# Overview of density and volume per atom in crystals that contain caesium

The table lists the density and volume per atom of 15 crystals that contain caesium, calculated with PBE in VASP. The mean atomic mass is not a calculated result but follows from the formula.

```
crystal            density (g/cm³)  volume per atom (Å³)  mean atomic mass (u)
Cs4In (P-43m)                2.199                 97.63                 129.3
Cs3KSb (Pm-3m)               2.128                 87.33                 111.9
Cs3Pr (Fm-3m)                2.902                 77.19                 134.9
Cs3Pr (Im-3m)                2.973                 75.36                 134.9
Cs3Pb2S3 (P6/mmm)            2.833                 66.62                 113.7
Cs4C (Pm-3m)                 2.860                 63.14                 108.7
CsSc (Pmma)                  2.642                 55.90                  88.9
CsIn (CsCl type)             4.171                 49.31                 123.9
Cs2ZnAs2 (P-3m1)             3.624                 44.08                  96.2
CsLa4 (Im-3m)                5.314                 43.03                 137.7
CsV (Fd-3m)                  3.866                 39.48                  91.9
CsN2 (I4/mmm)                3.187                 27.95                  53.6
CsZn4Mo (P-6m2)              4.964                 27.34                  81.7
CsO2 (I4/mmm)                3.706                 24.63                  55.0
CsNb2 (fluorite)             7.498                 23.53                 106.2
```

Of all entries, CsNb2 has the highest density, 7.498 g/cm³, and Cs3KSb the lowest, 2.128 g/cm³. In this table, the density tends to fall as the volume per atom rises. CsIn has a larger volume per atom than CsN2 (49.31 Å³ against 27.95 Å³), yet its density is higher: 4.171 g/cm³ against 3.187 g/cm³. Although CsIn has more volume per atom than CsN2, its density is higher. Its mean atomic mass of 123.9 u, compared with 53.6 u for CsN2, accounts for this, as density equals mean atomic mass over volume per atom.